### Calculated mean nearest-neighbour distance and net spin moment per atom of crystals of space group R3m

The table lists the mean nearest-neighbour distance and net spin moment per atom of 9 crystals of space group R3m, calculated with PBEsol in VASP 6.6.1. The column of mean atomic masses follows from the formulas and requires no calculation of the crystals.

\begin{tabular}{lrrr}
\hline
crystal & mean atomic mass (u) & mean nearest-neighbour distance (Å) & net moment per atom (μB) \\
\hline
AlWMo3S8 & 58.09 & 2.3089 & 0.0 \\
Hf2Ti2N3 & 70.68 & 2.1500 & 0.0 \\
Co3Sn2TeSe & 88.68 & 2.4178 & 0.1 \\
Ti2O3 & 28.75 & 1.9672 & 0.1 \\
Co2CuO4 & 35.06 & 1.8884 & 0.2 \\
Pt2Re2SnSb & 167.18 & 2.6157 & 0.4 \\
TaCrCN & 64.74 & 2.0804 & 0.5 \\
GdYPt2Bi2 & 175.71 & 2.8791 & 1.2 \\
MnZnS2 & 46.11 & 2.3375 & 1.2 \\
\hline
\end{tabular}

The largest mean nearest-neighbour distance in the table is found for GdYPt2Bi2, with 2.8791 Å. The smallest mean nearest-neighbour distance is that of Co2CuO4, with 1.8884 Å. The mean atomic mass tends to increase with the mean nearest-neighbour distance: crystals whose mean nearest-neighbour distance is larger mostly have a higher mean atomic mass. MnZnS2 and Hf2Ti2N3 do not follow this trend. MnZnS2 has the larger mean nearest-neighbour distance (2.3375 Å against 2.1500 Å), but its mean atomic mass is lower (46.11 u against 70.68 u).